Table of change in volume per atom and distance to the site's neighbours for point defects in crystals that contain molybdenum

Using CP2K at the LDA level, the change in volume per atom and distance to the site's neighbours were obtained for 8 point defects in crystals that contain molybdenum. They are listed below.

<table>
<tr><th>crystal</th><th>crystal structure</th><th>defect</th><th>change in volume (%)</th><th>mean distance to neighbours (Å)</th></tr>
<tr><td>Mo4Se3S5</td><td>P3m1</td><td>5% As</td><td>−0.4</td><td>2.517</td></tr>
<tr><td>Mo4Te5Se3</td><td>Pm</td><td>12.5% In</td><td>2.0</td><td>2.882</td></tr>
<tr><td>Mo5Ge3</td><td>I4/mcm</td><td>8.33% As</td><td>0.1</td><td>2.610</td></tr>
<tr><td>MoSe2</td><td>P6_3/mmc</td><td>Te-doped, cell of 24 atoms</td><td>1.9</td><td>2.691</td></tr>
<tr><td>MoS2</td><td>P6_3/mmc</td><td>12.5% Cu</td><td>0.5</td><td>2.382</td></tr>
<tr><td>MoSnSe4</td><td>P-6m2</td><td>I-doped, cell of 24 atoms</td><td>2.6</td><td>2.780</td></tr>
<tr><td>MoTeSe</td><td>P-6m2</td><td>25% As</td><td>−1.9</td><td>2.534</td></tr>
<tr><td>MoTeS</td><td>Cm</td><td>V-doped, cell of 27 atoms</td><td>−1.5</td><td>2.592</td></tr>
</table>

There is a general tendency for the change in volume per atom to increase with the distance to the site's neighbours. The tendency does not hold for V-doped MoTeS and MoS2 with 12.5% Cu. Although V-doped MoTeS has the larger distance to the site's neighbours of the two (2.592 Å, 2.382 Å), its change in volume per atom of −1.5 % is smaller than the 0.5 % of MoS2 with 12.5% Cu.